Calculated mean nearest-neighbour distance and work function for films with (001) faces that contain indium

Below are mean nearest-neighbour distance and work function for 12 films with (001) faces that contain indium. They come from calculations with PBE, carried out in GPAW.

```
crystal        crystal structure                     film  mean nearest-neighbour distance (Å)  work function (eV)
InAs(001)              rock salt                   14.4 Å                                2.829               4.574
In5Sb2(001)                    –  13 Å, Sb at the surface                                3.181               4.573
InSb2(001)                     –   7 Å, Sb at the surface                                3.330               4.557
GaInBi2(001)            P4_2/nmc                   14.8 Å                                3.035               4.413
In5W2(001)                     –   13 Å, W at the surface                                2.791               4.405
In5Mo2(001)                    –  13 Å, Mo at the surface                                2.805               4.215
InNi2(001)                     –   7 Å, Ni at the surface                                2.440               4.061
InAg2(001)                     –   7 Å, Ag at the surface                                2.904               3.974
MgZnIn(001)                    –  10 Å, In at the surface                                2.871               3.959
TaAl8In4(001)                  –   8 Å, In at the surface                                2.776               3.858
InHg(001)                      –   8 Å, In at the surface                                3.182               3.589
ScIn2(001)                     –  12 Å, Sc at the surface                                3.021               3.140
```

Work function and mean nearest-neighbour distance do not appear to be connected in any clear way here. The work function is largest for InAs(001), with 4.574 eV, and smallest for ScIn2(001), with 3.140 eV.